Listed are 16 crystals of space group Amm2 that contain sulfur and their density, formation energy and mean nearest-neighbour distance. The calculations used LDA and were carried out in SIESTA. The mean atomic mass is not a calculated result. It follows from the chemical formula.

| crystal | density (g/cm³) | formation energy (eV/atom) | mean nearest-neighbour distance (Å) | mean atomic mass (u) |
|---|---|---|---|---|
| Li2Nb3TeS6 | 4.479 | -1.36 | 2.47 | 51 |
| NaTaS3 | 4.700 | -1.12 | 2.40 | 60 |
| Nb3Ag2TeS6 | 6.051 | -1.07 | 2.46 | 68 |
| LiTaS3 | 4.368 | -1.05 | 2.29 | 57 |
| NaLi2S3 | 2.080 | -1.04 | 2.40 | 22 |
| Na5LiS6 | 2.144 | -1.01 | 2.47 | 26 |
| Nb3Cu2TeS6 | 5.634 | -0.99 | 2.36 | 60 |
| Zn4SeS3 | 4.720 | -0.87 | 2.30 | 55 |
| TaCuS3 | 6.749 | -0.72 | 2.31 | 68 |
| TaAgS3 | 6.932 | -0.68 | 2.40 | 77 |
| CdPb5Se2S4 | 7.987 | -0.54 | 2.74 | 120 |
| Zn4Te2SeS | 5.608 | -0.47 | 2.41 | 78 |
| Cd2SeS | 6.389 | -0.44 | 2.63 | 84 |
| Cd2Hg2TeSeS2 | 6.809 | -0.37 | 2.57 | 112 |
| GeSnTeS | 5.949 | -0.36 | 2.65 | 88 |
| GaAgSeS | 6.084 | -0.30 | 2.45 | 72 |

The density ranges from 2.080 g/cm³ for NaLi2S3 to 7.987 g/cm³ for CdPb5Se2S4. Where the density is higher, the mean atomic mass is mostly higher too.

Compare TaCuS3 with GeSnTeS. With 6.749 g/cm³ against 5.949 g/cm³, TaCuS3 has the higher density. Its mean atomic mass, however, is lower, at 68 u against 88 u. GeSnTeS is less dense than TaCuS3 despite its heavier atoms. Each atom simply takes up more room, 24.494 Å³ against 16.764 Å³. The 3 crystals that contain sodium have a mean density of 2.975 g/cm³. For the others, the mean is 5.981 g/cm³.